Using the unnamed code with HSE06+D3(BJ), the band gaps were calculated for 10 crystals that contain oxygen. The table shows the results. Structures were not relaxed with the method used here but earlier, with PBE. Mean atomic masses come straight from the formula, not from the calculations.

\begin{tabular}{lrr}
\hline
crystal & mean atomic mass (u) & band gap (eV) \\
\hline
La2MoN2O2 (P-6m2) & 62.0 & 0.000 \\
MoSO (P4/nmm) & 48.0 & 0.000 \\
LiGe2BiO6 (P4/mmm) & 45.7 & 2.190 \\
BaCaSn2O6 (P4/mmm) & 51.1 & 2.484 \\
TaSbP4O10 (Pc) & 36.7 & 2.704 \\
Rb2SnO2 (P2\_12\_12\_1) & 64.3 & 3.016 \\
Li2PdO2 (Immm) & 30.5 & 3.103 \\
BaZrO3 (cubic perovskite) & 55.3 & 4.625 \\
Mg2HfSnO6 (R3) & 44.2 & 5.358 \\
YTaO4 (C2/c) & 55.6 & 5.691 \\
\hline
\end{tabular}

Comparing the mean atomic mass with the band gap does not reveal any clear pattern here.